# Table of bulk modulus, density and mean nearest-neighbour distance for crystals that contain titanium

For 7 crystals that contain titanium, the bulk modulus, density and mean nearest-neighbour distance given below were calculated with PET-OMat-S using UPET. The column for mean atomic mass reflects the formula alone, not the calculations.

| crystal | bulk modulus (GPa) | density (g/cm³) | mean nearest-neighbour distance (Å) | mean atomic mass (u) |
|---|---|---|---|---|
| TiMoSi (P3m1) | 137.67 | 5.902 | 2.53 | 57.30 |
| TiAl2Co (R-3m) | 113.50 | 4.601 | 2.57 | 40.19 |
| Ti2TaPt3Rh6 (Pmm2) | 239.41 | 13.886 | 2.72 | 123.28 |
| Ti2AlAg (I4/mmm) | 106.88 | 5.718 | 2.83 | 57.65 |
| ZrTi2TaSi4 (Pm) | 154.90 | 6.359 | 2.52 | 60.03 |
| TiAl6Ni (C2/m) | 104.44 | 3.705 | 2.66 | 33.56 |
| TiTaSi4 (F222) | 160.16 | 6.535 | 2.55 | 56.86 |

TiAl6Ni has the lowest bulk modulus (104.44 GPa), and Ti2TaPt3Rh6 the highest (239.41 GPa). Crystals with a higher density generally have a higher bulk modulus. The tendency does not hold for Ti2AlAg and TiAl2Co: the density of Ti2AlAg is higher (5.718 g/cm³ against 4.601 g/cm³), while its bulk modulus is lower (106.88 GPa against 113.50 GPa). The bulk modulus averages 184.82 GPa among the 3 crystals that contain tantalum and 115.62 GPa among the rest.